What follows are the calculated net spin moment per atom and Fermi velocity of 10 crystals of three elements. The method was PBE, and the program was Quantum ESPRESSO 7.5. The mean atomic mass comes from the formula alone, not from the calculations.

| crystal | structure | net moment per atom (μB) | mean Fermi velocity (×10⁵ m/s) | mean atomic mass (u) |
|---|---|---|---|---|
| VMn2Si | Heusler | 0.24 | 2.56 | 47.23 |
| VCdN2 | R-3m | 0.25 | 1.99 | 47.84 |
| AlFe2W | Heusler | 0.22 | 1.83 | 80.63 |
| Fe2SO | R-3m | 0.00 | 1.43 | 39.94 |
| CrWN2 | Imm2 | 0.38 | 2.57 | 65.96 |
| Cr2AsP | P-6m2 | 1.11 | 3.36 | 52.47 |
| Co2CuRu | Cm | 0.94 | 2.50 | 70.62 |
| FeCo2Pd | P4mm | 1.64 | 3.34 | 70.03 |
| TiCrC2 | P4/mmm | 0.36 | 2.94 | 30.97 |
| InCo2Ni | I4/mmm | 0.83 | 2.22 | 72.84 |

In most cases, the crystals with the higher Fermi velocity also show the larger net spin moment per atom. TiCrC2 and Co2CuRu break the pattern. The Fermi velocity of TiCrC2, 2.94 ×10⁵ m/s, is higher than the 2.50 ×10⁵ m/s of Co2CuRu. Even so, its net spin moment per atom is smaller: 0.36 μB against 0.94 μB.